This table gives calculated values, not measured ones: the maximum zone-centre phonon frequency without LO shift and bulk modulus of 10 crystals that contain oxygen, obtained with PBE in SIESTA 5.4.2.

```
crystal            max. phonon at Γ, no LO shift (cm⁻¹)  bulk modulus (GPa)
TiMnO4 (Cmmm)                                       766              221.36
ZrO2 (P4_2/nmc)                                     627              168.02
W2MoO9 (Cmmm)                                       951              171.74
MgIr2O4 (spinel)                                    555              173.38
InCuO2 (R-3m)                                       621              118.98
YCd4AsO4 (P4/mmm)                                   442               81.92
CuO (rock salt)                                     365              177.00
MgO (zinc blende)                                   476              107.36
Rb2MoO4 (spinel)                                    864               37.35
YGaO3 (P3m1)                                        662               79.90
```

Across these crystals, knowing the bulk modulus tells little about the maximum zone-centre phonon frequency without LO shift. The highest bulk modulus belongs to TiMnO4 (221.36 GPa), the lowest to Rb2MoO4 (37.35 GPa). The bulk modulus hardly separates W2MoO9 (171.74 GPa) from MgIr2O4 (173.38 GPa), while the maximum zone-centre phonon frequency without LO shift does: 951 cm⁻¹ against 555 cm⁻¹.